This table holds calculated volume per atom, density and formation energy for 10 crystals that contain boron. The method is rVV10, and the program is the unnamed code. The column with the mean atomic mass needs no calculation. The formula fixes it.

\begin{tabular}{lrrrr}
\hline
crystal & volume per atom (Å³) & density (g/cm³) & formation energy (eV/atom) & mean atomic mass (u) \\
\hline
InB2N3 (C2/m) & 11.2 & 4.40 & -0.37 & 30 \\
B3SbN4 (Amm2) & 13.6 & 3.21 & -0.10 & 26 \\
LiAuB2C2 (P-3m1) & 10.8 & 6.38 & -0.04 & 42 \\
InBN2 (C2/m) & 11.7 & 5.44 & -0.02 & 38 \\
B2PN (P-6m2) & 12.7 & 2.17 & 0.10 & 17 \\
B2SbN (C2/m) & 13.3 & 4.90 & 0.14 & 39 \\
Ga3B5P2N6 (P3m1) & 13.8 & 3.07 & 0.15 & 26 \\
GaB2As2P (Amm2) & 20.7 & 3.65 & 0.33 & 45 \\
AlB2Sb3 (P3m1) & 20.7 & 5.53 & 0.55 & 69 \\
B2AsN (P-6m2) & 13.9 & 3.29 & 0.67 & 28 \\
\hline
\end{tabular}

- Crystals with a higher formation energy mostly have a larger volume per atom too.
- InBN2 and B3SbN4 go against this. InBN2 has the higher formation energy, -0.02 eV/atom to -0.10 eV/atom, while its volume per atom of 11.7 Å³ is smaller than the 13.6 Å³ of B3SbN4.
- The formation energy ranges from -0.37 eV/atom for InB2N3 up to 0.67 eV/atom for B2AsN.

A calculation of this kind does not settle whether each crystal can be made. Several may exist only on paper.